**Survey of maximum shift of a host atom, defect formation energy and outward shift of the neighbours across point defects in crystals that contain sodium**

We consider 11 point defects in crystals that contain sodium. Their maximum shift of a host atom, defect formation energy and outward shift of the neighbours were computed in VASP at the PBEsol level and are listed below.

```
crystal    crystal structure                                                                        defect  max. shift of a host atom (Å)  defect formation energy (eV)  mean outward shift of neighbours (Å)
Na2Au                 I4/mcm                                                  Na vacancy, cell of 23 atoms                           0.45                           0.8                                -0.042
NaPt2Se3              P6_3mc                             Na-on-Pt antisite (6-fold site), cell of 24 atoms                           0.37                           1.7                                 0.297
Na2S                    Pnma                                    Na vacancy (4-fold site), cell of 23 atoms                           0.32                           1.1                                 0.091
NaAu2            cubic Laves                                                  Na vacancy, cell of 23 atoms                           0.18                           1.5                                -0.032
Na2AuSn                F-43m                                                  Au vacancy, cell of 31 atoms                           0.13                           1.5                                -0.011
KNaMg2As2               P4mm                                                  Mg vacancy, cell of 23 atoms                           0.11                           3.1                                 0.048
NaBiS2                  R-3m                                           Na-on-Bi antisite, cell of 28 atoms                           0.11                           0.9                                 0.081
NaZnSb                P4/nmm  Zn-on-Na antisite, −1.5% biaxial strain in the (001) plane, cell of 24 atoms                           0.09                           1.8                                -0.044
NaTi2O4               spinel                                                  Na vacancy, cell of 27 atoms                           0.06                           1.6                                -0.016
NaI                rock salt                                                  Na vacancy, cell of 31 atoms                           0.05                           3.6                                 0.051
NaBeSb              P6_3/mmc        Sb vacancy, −1.6% biaxial strain in the (0001) plane, cell of 23 atoms                           0.05                           3.9                                -0.032
```

On the whole, the defect formation energy is lower where the maximum shift of a host atom is larger. This is a tendency, not a law. Not every pair follows this. The Na-on-Pt antisite in NaPt2Se3 has a maximum shift of a host atom of 0.37 Å, and the Na-on-Bi antisite in NaBiS2 one of 0.11 Å. The defect formation energy of the Na-on-Pt antisite in NaPt2Se3 is higher, however, at 1.7 eV compared with 0.9 eV.

We treat neutral defects only. The energies assume that atoms are exchanged with the pure elements.